Table of distance to the site's neighbours and change in volume per atom for point defects in crystals that contain nitrogen

The table lists 12 point defects in crystals that contain nitrogen together with their distance to the site's neighbours and change in volume per atom. All values were calculated with GFN1-xTB in tblite.

<table>
<tr><th>crystal</th><th>crystal structure</th><th>defect</th><th>mean distance to neighbours (Å)</th><th>change in volume (%)</th></tr>
<tr><td>BN</td><td>wurtzite</td><td>Se-doped, cell of 36 atoms</td><td>1.849</td><td>6.380</td></tr>
<tr><td>Si3N4</td><td>P6_3/m</td><td>12.5% C</td><td>1.891</td><td>2.199</td></tr>
<tr><td>B2PN</td><td>P-4m2</td><td>25% S</td><td>1.904</td><td>1.152</td></tr>
<tr><td>TiN</td><td>rock salt</td><td>Li-doped, cell of 32 atoms</td><td>2.037</td><td>-7.944</td></tr>
<tr><td>Ti4CN3</td><td>Pm-3m</td><td>25% Nb</td><td>2.059</td><td>-6.828</td></tr>
<tr><td>Ti2N</td><td>I4_1/amd</td><td>Zr-doped, cell of 30 atoms</td><td>2.130</td><td>-0.067</td></tr>
<tr><td>HfTi4N5</td><td>I4/m</td><td>25% Zr</td><td>2.143</td><td>-0.025</td></tr>
<tr><td>Ti6C5N</td><td>C2/m</td><td>O-doped, cell of 36 atoms</td><td>2.182</td><td>0.096</td></tr>
<tr><td>Ti2CN</td><td>R-3m</td><td>14.3% P</td><td>2.331</td><td>4.562</td></tr>
<tr><td>Ti6CN5</td><td>Cmmm</td><td>Pb-doped, cell of 24 atoms</td><td>2.383</td><td>3.490</td></tr>
<tr><td>Al2Ga4As5N</td><td>Pm</td><td>Ge-doped, cell of 24 atoms</td><td>2.440</td><td>0.072</td></tr>
<tr><td>Ti7C3N4</td><td>R3m</td><td>25% S</td><td>2.519</td><td>8.996</td></tr>
</table>

Of all the crystals, Ti7C3N4 with 25% S has the largest distance to the site's neighbours, with 2.519 Å. At the other end stands Se-doped BN, with 1.849 Å. Does the distance to the site's neighbours follow the change in volume per atom? For these crystals, no clear pattern emerges. Split the table into two groups. The 5 crystals that contain carbon have a mean distance to the site's neighbours of 2.295 Å. The others have a mean of 2.056 Å.